For 12 nitrogen vacancies in crystals that contain nitrogen, the outward shift of the neighbours and maximum shift of a host atom were calculated with PBEsol in VASP 6.6.1 and collected in the table below.

```
crystal	crystal structure	defect	mean outward shift of neighbours (Å)	max. shift of a host atom (Å)
Al4Ga2As3N3	P3m1	N vacancy (next to 4 Al), cell of 35 atoms	0.0	0.68
AlIn2N3	Cm	N vacancy (site 6 of 6), cell of 35 atoms	0.1	0.33
InAlN2	P3m1	N vacancy (next to 1 Al and 3 In), +1.6% biaxial strain in the (0001) plane, cell of 35 atoms	-0.1	0.24
Mg2AlIN2	I-4m2	N vacancy, cell of 29 atoms	0.1	0.22
Sc3In2N5	C2/m	N vacancy (site 1 of 3), cell of 29 atoms	0.0	0.15
AlIn5N6	R3	N vacancy (site 4 of 4), cell of 23 atoms	-0.1	0.12
ScAlN2	Cmmm	N vacancy (next to 2 Al and 4 Sc), +1.6% biaxial strain in the (110) plane, cell of 31 atoms	0.1	0.12
ScAlInN3	P3m1	N vacancy (next to 3 In and 1 Sc), cell of 47 atoms	-0.1	0.11
YScInN3	I4mm	N vacancy (next to 4 In, 1 Sc and 1 Y), cell of 29 atoms	0.0	0.10
BN	wurtzite	N vacancy, cell of 35 atoms	0.0	0.09
Sc5InN6	P-3m1	N vacancy (site 1 of 3), cell of 47 atoms	0.1	0.08
HfN	rock salt	N vacancy, cell of 31 atoms	0.0	0.02
```

Of the crystals listed, the N vacancy in Al4Ga2As3N3 had the largest maximum shift of a host atom, 0.68 Å, and the N vacancy in HfN had the smallest maximum shift of a host atom, 0.02 Å. The maximum shift of a host atom and the outward shift of the neighbours showed no evident connection among these crystals. For the 7 crystals that contain aluminium, the mean maximum shift of a host atom came to 0.26 Å. The remaining crystals averaged 0.09 Å.